## Band gaps for a set of crystals of space group Cm

The band gaps in the following table are calculated values. They were obtained with LAK in VASP for 8 crystals of space group Cm. For the structure relaxation, PBEsol was used, which is not the method behind the values shown here. You do not need a calculation for the mean atomic mass: it is determined by the formula alone.

| crystal | band gap (eV) | mean atomic mass (u) |
|---|---|---|
| TaNbN | 0.0 | 96.0 |
| LiMnTeSe | 0.0 | 67.1 |
| AlGa2InSe6 | 1.2 | 75.5 |
| TaWCN | 0.0 | 97.7 |
| AlGa2InS6 | 2.0 | 47.4 |
| AlIn2Sb2P5 | 0.3 | 65.5 |
| GaAlN2 | 3.9 | 31.2 |
| AlGa2InO6 | 3.3 | 37.7 |

Look at the series AlGa2InO6 3.3 eV, AlGa2InS6 2.0 eV, AlGa2InSe6 1.2 eV. One element goes down its group from left to right, and the band gap decreases every time. As a tendency, a crystal with a larger band gap has a lower mean atomic mass. AlGa2InSe6 and LiMnTeSe go against this tendency. The band gap is 1.2 eV for AlGa2InSe6 and 0.0 eV for LiMnTeSe, so it is larger for AlGa2InSe6, but the mean atomic mass of AlGa2InSe6 is higher: 75.5 u compared with 67.1 u. If you split the table into the 4 crystals that contain gallium and the rest, the mean band gap is 2.6 eV for the first group and 0.1 eV for the second.